Results for crystals that contain strontium: band gap and density

We calculate the band gap and density of 16 crystals that contain strontium with PW91 in VASP, and the table below gives the results.

```
crystal,band gap (eV),density (g/cm³)
SrBr2 (fluorite),4.154,4.0
SrHfCu2Sb4 (P4mm),0.000,7.7
Sr2TiNbSe6 (P4/mmm),0.000,5.0
BaSrHf2O6 (P4/mmm),3.625,7.8
SrTe (rock salt),1.758,4.7
Sr2TiNbS6 (P4/mmm),0.000,3.7
SrSn2PbO6 (Fm-3m),1.083,7.5
SrCaCu2O4 (I4/mmm),0.000,5.1
SrTiO3 (cubic perovskite),1.771,5.0
Sr2N (R-3m),0.000,3.5
SrCaTiSnO6 (Pmmm),2.809,5.1
BaSrTiSnO6 (Pmmm),2.364,6.0
SrLi3GaTe4 (P-43m),0.707,4.0
SrCaSn2O6 (Fm-3m),1.200,5.6
SrI2 (fluorite),3.168,4.3
SrFeO2 (P4/mmm),0.000,5.2
```

No clear tendency connects band gap and density in the table.

Volumes from PW91 tend to be slightly larger than measured ones, which makes densities slightly too low.